## Table of mean nearest-neighbour distance and Debye temperature for crystals that contain aluminium

For 13 crystals that contain aluminium, the table gives the mean nearest-neighbour distance and Debye temperature as we calculate them with PBEsol+D3, using SIESTA 5.4.2.

| crystal | mean nearest-neighbour distance (Å) | elastic Debye temperature (K) |
|---|---|---|
| AlCuO2 (R-3m) | 1.867 | 580.47 |
| AlN (zinc blende) | 1.892 | 911.52 |
| AlGaIn2O6 (P-6m2) | 1.966 | 531.31 |
| InAlN2 (P-4m2) | 1.974 | 508.82 |
| AlN (rock salt) | 2.020 | 1245.38 |
| Al2AgAuS4 (I-4) | 2.312 | 209.08 |
| AlAgS2 (I-42d) | 2.316 | 262.71 |
| AlTlAsP (R3m) | 2.439 | 265.73 |
| Al3SbAsP (P3m1) | 2.450 | 368.23 |
| Ga3AlAs4 (P-43m) | 2.451 | 341.19 |
| AlInSbP (P3m1) | 2.491 | 279.09 |
| AlTlSe2 (I4/mcm) | 2.619 | 197.59 |
| AlGaTl2Se4 (I-42m) | 2.627 | 193.48 |

In most cases, a higher Debye temperature goes with a smaller mean nearest-neighbour distance. Ga3AlAs4 and Al2AgAuS4 go against this tendency. The Debye temperature of Ga3AlAs4 is higher (341.19 K against 209.08 K), yet its mean nearest-neighbour distance is larger (2.451 Å against 2.312 Å). A second exception involves AlN (rock salt) and AlCuO2: AlN (rock salt) has the higher Debye temperature (1245.38 K against 580.47 K), yet its mean nearest-neighbour distance is larger than that of AlCuO2 (2.020 Å against 1.867 Å). The mean Debye temperature comes to 888.57 K for the 3 crystals that contain nitrogen and to 322.89 K for the others. AlN (rock salt) has the highest Debye temperature in the table, 1245.38 K, and AlGaTl2Se4 has the lowest Debye temperature, 193.48 K.